# Table of entropy at 298 K, Grüneisen parameter and basal-plane product of resistivity and mean free path, crystals that contain arsenic

For 12 crystals that contain arsenic, the entropy at 298 K, Grüneisen parameter and basal-plane product of resistivity and mean free path were calculated in VASP with PBEsol. The results are tabulated here.

```
crystal            entropy at 298 K (J/(K·mol of atoms))  Grüneisen parameter at 300 K  basal-plane product of resistivity and mean free path (×10⁻¹⁶ Ω m²)
TaAs2 (I4/mmm)                                     35.05                          2.14                                                                 7.46
GaInAs2 (R-3m)                                     43.57                          2.24                                                                 8.34
Al2AsP (R-3m)                                      29.53                          1.78                                                                13.28
CaNi2As2 (I4/mmm)                                  34.57                          2.15                                                                14.61
TiAs (NiAs type)                                   28.95                          1.31                                                                16.86
CaPd2As2 (I4/mmm)                                  40.59                          2.27                                                                17.37
SrPd2As2 (I4/mmm)                                  41.77                          2.31                                                                17.51
BaFe2As2 (I4/mmm)                                  32.05                          1.21                                                                19.95
CaFe2As2 (I4/mmm)                                  28.37                          1.54                                                                22.50
BaRu2As2 (I4/mmm)                                  34.99                          1.28                                                                24.40
SrRu2As2 (I4/mmm)                                  33.69                          1.39                                                                24.50
LaRu2As2 (I4/mmm)                                  34.96                          2.29                                                                31.47
```

Of all entries, LaRu2As2 shows the largest basal-plane product of resistivity and mean free path (31.47 ×10⁻¹⁶ Ω m²) and TaAs2 the smallest basal-plane product of resistivity and mean free path (7.46 ×10⁻¹⁶ Ω m²). In this set, the entropy at 298 K is no guide to the basal-plane product of resistivity and mean free path. CaNi2As2 and BaRu2As2 have nearly the same entropy at 298 K (34.57 J/(K·mol of atoms) and 34.99 J/(K·mol of atoms)) but clearly different basal-plane product of resistivity and mean free path (14.61 ×10⁻¹⁶ Ω m² and 24.40 ×10⁻¹⁶ Ω m²).